Computed effective hole mass and band gap of selected crystals of space group P3m1

The table lists the effective hole mass and band gap of 13 crystals of space group P3m1, calculated with PBE in GPAW. Input structures were relaxed with PBEsol in a separate step.

| crystal | hole mass (mₑ) | band gap (eV) |
|---|---|---|
| MgHgSe2 | 0.13 | 0.307 |
| Cu2AuI3 | 0.36 | 0.628 |
| ZnSiN2 | 0.65 | 0.774 |
| BeCd3Se2S2 | 0.36 | 0.959 |
| AlGa2As2P | 0.18 | 1.047 |
| MgCdSe2 | 0.35 | 1.387 |
| Sc2AlGa3N6 | 0.69 | 1.399 |
| Al7InN8 | 0.82 | 1.459 |
| MgZnSe2 | 0.34 | 1.673 |
| ScBN2 | 1.01 | 1.981 |
| LaScO3 | 2.01 | 3.591 |
| Al7GaN8 | 0.81 | 3.615 |
| Al7BN8 | 0.94 | 4.069 |

LaScO3 has the largest effective hole mass in the table (2.01 mₑ), and MgHgSe2 has the smallest effective hole mass (0.13 mₑ). The data show a general trend of band gap rising with effective hole mass.

ZnSiN2 deviates from this trend: its effective hole mass (0.65 mₑ) exceeds that of MgZnSe2 (0.34 mₑ), yet its band gap (0.774 eV) is smaller than that of MgZnSe2 (1.673 eV). The effective hole mass averages 1.24 mₑ over the 3 entries that contain scandium and 0.49 mₑ over all other entries. Al7InN8 and Al7GaN8 have nearly equal effective hole mass (0.82 mₑ and 0.81 mₑ) but clearly different band gap (1.459 eV and 3.615 eV). Along the series MgZnSe2 0.34 mₑ, MgCdSe2 0.35 mₑ, MgHgSe2 0.13 mₑ, the effective hole mass does not change monotonically down the group.